For 7 films that contain titanium, the work function and density of states near the Fermi level listed here were obtained from calculations with rev-vdW-DF2, carried out in CP2K. Structural relaxation preceded these calculations and was carried out with PBE.

```json
[
  {"crystal": "TiTa(110)", "crystal structure": "CsCl type", "film": "6.9 Å", "work function (eV)": 4.91, "DOS within 0.2 eV of the Fermi level (states/eV per atom)": 1.647},
  {"crystal": "TiW2(010)", "crystal structure": "Cmmm", "film": "6.7 Å", "work function (eV)": 4.78, "DOS within 0.2 eV of the Fermi level (states/eV per atom)": 1.155},
  {"crystal": "TiAl6Mo(010)", "crystal structure": "C2/m", "film": "9.5 Å", "work function (eV)": 4.63, "DOS within 0.2 eV of the Fermi level (states/eV per atom)": 0.549},
  {"crystal": "ZrTi2N3(10-10)", "crystal structure": "P-3m1", "film": "5.4 Å", "work function (eV)": 4.24, "DOS within 0.2 eV of the Fermi level (states/eV per atom)": 0.526},
  {"crystal": "TiSi2(110)", "crystal structure": "Cmcm", "film": "10.3 Å", "work function (eV)": 3.68, "DOS within 0.2 eV of the Fermi level (states/eV per atom)": 0.464},
  {"crystal": "TiNb2CN2(110)", "crystal structure": "I4mm", "film": "6.6 Å", "work function (eV)": 3.53, "DOS within 0.2 eV of the Fermi level (states/eV per atom)": 0.441},
  {"crystal": "HfTiN2(100)", "crystal structure": "P4/nmm", "film": "9.4 Å", "work function (eV)": 3.72, "DOS within 0.2 eV of the Fermi level (states/eV per atom)": 0.392}
]
```

As a rule, the work function and the density of states near the Fermi level rise together in this table, although individual crystals may depart from this. Compare HfTiN2(100) and TiSi2(110): the work function is larger for HfTiN2(100) (3.72 eV against 3.68 eV), whereas the density of states near the Fermi level of HfTiN2(100) is lower (0.392 states/eV per atom against 0.464 states/eV per atom). This does not follow the tendency.